Here are 11 crystals that contain fluorine. We calculated their shear modulus and formation energy with PBEsol, using Quantum ESPRESSO.

<table>
<tr><th>crystal</th><th>structure</th><th>shear modulus (GPa)</th><th>formation energy (eV/atom)</th></tr>
<tr><td>CaIF</td><td>P4/nmm</td><td>14.2</td><td>-2.9158</td></tr>
<tr><td>RbK3F4</td><td>Pm-3m</td><td>17.1</td><td>-2.7008</td></tr>
<tr><td>KCdF3</td><td>cubic perovskite</td><td>21.9</td><td>-2.3986</td></tr>
<tr><td>CsRbNaScF6</td><td>F-43m</td><td>22.5</td><td>-3.3357</td></tr>
<tr><td>SnPb3F8</td><td>Pm-3m</td><td>23.7</td><td>-2.3133</td></tr>
<tr><td>PbF2</td><td>fluorite</td><td>24.2</td><td>-2.3828</td></tr>
<tr><td>Cd2HgF6</td><td>P-3m1</td><td>25.6</td><td>-1.9094</td></tr>
<tr><td>LiZnF3</td><td>cubic perovskite</td><td>27.8</td><td>-2.3234</td></tr>
<tr><td>NaZnF3</td><td>cubic perovskite</td><td>31.3</td><td>-2.4329</td></tr>
<tr><td>YScF6</td><td>Fm-3m</td><td>35.5</td><td>-4.0940</td></tr>
<tr><td>Ca3PF3</td><td>Pm-3m</td><td>35.5</td><td>-2.6503</td></tr>
</table>

Sort by the formation energy and look at the shear modulus. It jumps around. No clear relation.